Here you find 12 films with (010) faces with their surface energy and mean nearest-neighbour distance, all calculated with SevenNet-0 using SevenNet 0.13.0.

```json
[
  {"crystal": "AuPdSn8(010)", "crystal structure": "C222", "film": "11.6 Å", "surface energy (J/m²)": 0.18, "mean nearest-neighbour distance (Å)": 2.7995},
  {"crystal": "Zn5HgTe6(010)", "crystal structure": "Cm", "film": "13.0 Å", "surface energy (J/m²)": 0.20, "mean nearest-neighbour distance (Å)": 2.6539},
  {"crystal": "LaCN2Cl(010)", "crystal structure": "P2_1/m", "film": "4.0 Å", "surface energy (J/m²)": 0.31, "mean nearest-neighbour distance (Å)": 1.7913},
  {"crystal": "SnS(010)", "crystal structure": "Pnma", "film": "8.0 Å", "surface energy (J/m²)": 0.24, "mean nearest-neighbour distance (Å)": 2.5557},
  {"crystal": "GeSnO4(010)", "crystal structure": "Cmmm", "film": "9.8 Å", "surface energy (J/m²)": 0.98, "mean nearest-neighbour distance (Å)": 1.9574},
  {"crystal": "Hf2CN(010)", "crystal structure": "Pmmn", "film": "4.6 Å", "surface energy (J/m²)": 1.36, "mean nearest-neighbour distance (Å)": 2.1535},
  {"crystal": "SiGeO4(010)", "crystal structure": "Cmmm", "film": "12.3 Å", "surface energy (J/m²)": 0.91, "mean nearest-neighbour distance (Å)": 1.8142},
  {"crystal": "GaInN2(010)", "crystal structure": "Pmc2_1", "film": "11.7 Å", "surface energy (J/m²)": 1.21, "mean nearest-neighbour distance (Å)": 1.9992},
  {"crystal": "Al2GaInN4(010)", "crystal structure": "Cm", "film": "8.1 Å", "surface energy (J/m²)": 1.52, "mean nearest-neighbour distance (Å)": 1.9042},
  {"crystal": "TaNbW2Mo2(010)", "crystal structure": "Amm2", "film": "9.0 Å", "surface energy (J/m²)": 2.48, "mean nearest-neighbour distance (Å)": 2.7075},
  {"crystal": "CsRbCu2O4(010)", "crystal structure": "Amm2", "film": "7.6 Å", "surface energy (J/m²)": 0.20, "mean nearest-neighbour distance (Å)": 2.0840},
  {"crystal": "Hf2Ti2NbN5(010)", "crystal structure": "Imm2", "film": "6.6 Å", "surface energy (J/m²)": 1.28, "mean nearest-neighbour distance (Å)": 2.1330}
]
```

Of all entries, AuPdSn8(010) has the largest mean nearest-neighbour distance, at 2.7995 Å, and LaCN2Cl(010) the smallest, at 1.7913 Å. The mean nearest-neighbour distance and surface energy columns show no clear relation to each other.